CP2K was used to calculate the band gap and effective hole mass of 9 crystals that contain titanium with PBE, and the results were entered in the table. The geometries used here came from an earlier relaxation with LDA. The mean atomic mass listed for each crystal followed from its formula and was not computed.

\begin{tabular}{lrrrr}
\hline
crystal & structure & band gap (eV) & mean atomic mass (u) & hole mass (mₑ) \\
\hline
TiRuO3 & R3c & 0.298 & 39 & 0.51 \\
ZrTiSn2O6 & P4mm & 0.924 & 47 & 0.46 \\
ZrTiGe2O6 & P4mm & 1.421 & 38 & 0.63 \\
ZrTiPb2O6 & P4/mmm & 1.534 & 65 & 0.40 \\
Ti3SnO8 & C2/m & 1.755 & 33 & 2.35 \\
Sr3Ti2PbO9 & P-3m1 & 2.675 & 47 & 1.12 \\
Zr2HfTiO8 & Pmm2 & 2.747 & 45 & 1.50 \\
MgTiSnO5 & Cmc2\_1 & 3.103 & 34 & 1.39 \\
TiSi2O6 & C222 & 4.346 & 22 & 2.02 \\
\hline
\end{tabular}

The crystals with the higher mean atomic mass generally had the smaller effective hole mass. Compared with TiRuO3, Sr3Ti2PbO9 had a higher mean atomic mass, 47 u against 39 u, but a larger effective hole mass, 1.12 mₑ against 0.51 mₑ, contrary to the tendency.

The tendency did not hold for Zr2HfTiO8 and ZrTiGe2O6 either. Of the two, Zr2HfTiO8 had the higher mean atomic mass (45 u, against 38 u for ZrTiGe2O6), and yet the effective hole mass of Zr2HfTiO8, 1.50 mₑ, was larger than the 0.63 mₑ of ZrTiGe2O6. For the 4 crystals that contain zirconium, the mean effective hole mass came to 0.75 mₑ. The remaining crystals averaged 1.48 mₑ.